This table summarizes calculated values of volume per atom, maximum atomic spin moment and refractive index at 193 nm for 11 crystals of three elements. Each value comes from r2SCAN, as implemented in VASP 6.6.1.

```
crystal   structure  volume per atom (Å³)  max. spin moment of an atom (μB)  refractive index at 193 nm
Mn3WO6          R-3                11.853                              4.49                         2.1
Mn3MoO6         R-3                11.561                              4.41                         2.1
Mn4In5Ni     P4/mmm                17.888                              3.89                         1.0
FeNi6Sn      P4/mmm                11.743                              3.21                         1.5
Mn4Ga5Ni     P4/mmm                13.250                              3.09                         1.8
Mn4Al5Ni     P4/mmm                13.078                              2.85                         1.9
Fe2CoSi       F-43m                10.781                              2.78                         2.2
ZrVN2        P4/mmm                10.938                              1.91                         2.5
VInO3           R3c                11.338                              1.86                         2.3
Ni6PtSn      P4/mmm                12.242                              0.85                         1.4
TiCoGe        P-62m                13.537                              0.65                         1.9
```

A higher refractive index at 193 nm generally goes along with a smaller volume per atom in this set. An example of an exception is provided by TiCoGe and Ni6PtSn. The refractive index at 193 nm is higher for TiCoGe (1.9) than for Ni6PtSn (1.4), but the volume per atom is larger for TiCoGe, at 13.537 Å³ against 12.242 Å³. If we separate the 5 crystals that contain nickel from the rest, their mean refractive index at 193 nm is 1.5, against 2.2 for the others.